## Calculated surface energy and mean nearest-neighbour distance of films that contain arsenic

For 11 films that contain arsenic, the table shows the surface energy and mean nearest-neighbour distance. These were obtained from MACE-MPA-0 calculations in MACE.

<table>
<tr><th>crystal</th><th>crystal structure</th><th>film</th><th>surface energy (J/m²)</th><th>mean nearest-neighbour distance (Å)</th></tr>
<tr><td>CdAs(001)</td><td>Pbca</td><td>8.2 Å</td><td>0.37</td><td>2.58</td></tr>
<tr><td>VCrAs2(010)</td><td>Pmc2_1</td><td>12.3 Å</td><td>1.67</td><td>2.40</td></tr>
<tr><td>AlGaAsN(11-20)</td><td>R3m</td><td>7.1 Å</td><td>0.31</td><td>2.03</td></tr>
<tr><td>MoAs(11-20)</td><td>P6_3/mmc</td><td>6.6 Å</td><td>1.52</td><td>2.45</td></tr>
<tr><td>In5Sb2As3(100)</td><td>Imm2</td><td>9.0 Å</td><td>0.41</td><td>2.70</td></tr>
<tr><td>GaAl3As4(11-20)</td><td>R3m</td><td>10.0 Å</td><td>0.64</td><td>2.45</td></tr>
<tr><td>HfMoAs4(010)</td><td>Cm</td><td>10.1 Å</td><td>1.28</td><td>2.57</td></tr>
<tr><td>CaCoNiAs2(100)</td><td>I-4m2</td><td>4.0 Å</td><td>0.82</td><td>2.40</td></tr>
<tr><td>GaAlAs2(010)</td><td>Cm</td><td>8.0 Å</td><td>0.55</td><td>2.45</td></tr>
<tr><td>AlGa3As2P2(010)</td><td>Cm</td><td>9.9 Å</td><td>0.67</td><td>2.38</td></tr>
<tr><td>Ga3Sb2As(010)</td><td>Imm2</td><td>12.9 Å</td><td>0.41</td><td>2.55</td></tr>
</table>

For these crystals, the mean nearest-neighbour distance and the surface energy appear unrelated.